# Results for point defects in crystals that contain niobium: change in volume per atom and density of states near the Fermi level

This table collects calculated change in volume per atom and density of states near the Fermi level for 12 point defects in crystals that contain niobium, obtained with r2SCAN in VASP.

```
crystal,crystal structure,defect,change in volume (%),DOS within 0.4 eV of the Fermi level (states/eV per atom)
Nb2Si3C5,P3m1,16.7% Sb,11.293,0.27
Ta6NbC7,R-3m,14.3% Si,7.629,0.40
Ta3Nb3Ga4,Amm2,25% Sn,4.553,0.35
Ta2Nb3CN4,P3m1,"Si-doped, cell of 40 atoms",2.458,0.30
NbSiC2,P3m1,"Y-doped, cell of 36 atoms",1.707,0.28
Nb3Si,Pm-3n,"Sn-doped, cell of 32 atoms",1.671,1.01
Nb4InC3,P6_3/mmc,12.5% Zr,1.312,0.25
ZrTi3Nb2N6,P4/mmm,8.33% C,0.417,0.43
Nb3W3C5,Cm,6.67% B,0.366,0.39
TaNbC2,P4/mmm,12.5% Ti,-0.467,0.32
TaNbC,P3m1,11.1% V,-1.211,0.31
HfTaNbC3,P3m1,"V-doped, cell of 24 atoms",-1.300,0.30
```

No clear tendency links the density of states near the Fermi level of these crystals to their change in volume per atom. The change in volume per atom ranges from -1.300 % for V-doped HfTaNbC3 to 11.293 % for Nb2Si3C5 with 16.7% Sb.